In the table, 12 crystals of space group P31m are listed together with their lattice parameter a, longitudinal speed of sound and density, obtained from Stillinger-Weber calculations performed in LAMMPS.

```
crystal        a (Å)  longitudinal speed of sound (km/s)  density (g/cm³)
Hg6TeS5        7.291                                 3.4            7.830
ZnHg8Te6S3     7.586                                 3.1            7.804
CdHg5Te6       7.916                                 2.9            7.713
CdHg5S6        7.170                                 3.8            7.215
Zn3Hg3Te2Se3S  7.307                                 3.7            6.862
Cd3Hg3Te2SeS3  7.462                                 3.5            6.731
Zn3Hg3TeSe2S3  7.154                                 4.0            6.561
Cd5HgTe6       7.930                                 3.3            6.233
Cd5HgSeS5      7.198                                 4.5            5.472
Cd6TeS5        7.276                                 4.6            5.085
Cd6SeS5        7.190                                 4.7            5.000
Zn6TeS5        6.795                                 5.1            4.409
```

An inverse relation between lattice parameter a and longitudinal speed of sound is observed: a larger lattice parameter a mostly goes with a lower longitudinal speed of sound. Compare Cd6TeS5 and CdHg5S6: the lattice parameter a is larger for Cd6TeS5 (7.276 Å against 7.170 Å), whereas the longitudinal speed of sound of Cd6TeS5 is higher (4.6 km/s against 3.8 km/s). This does not follow the tendency. A mean longitudinal speed of sound of 3.6 km/s is obtained for the 9 crystals that contain mercury, compared with 4.8 km/s for the others.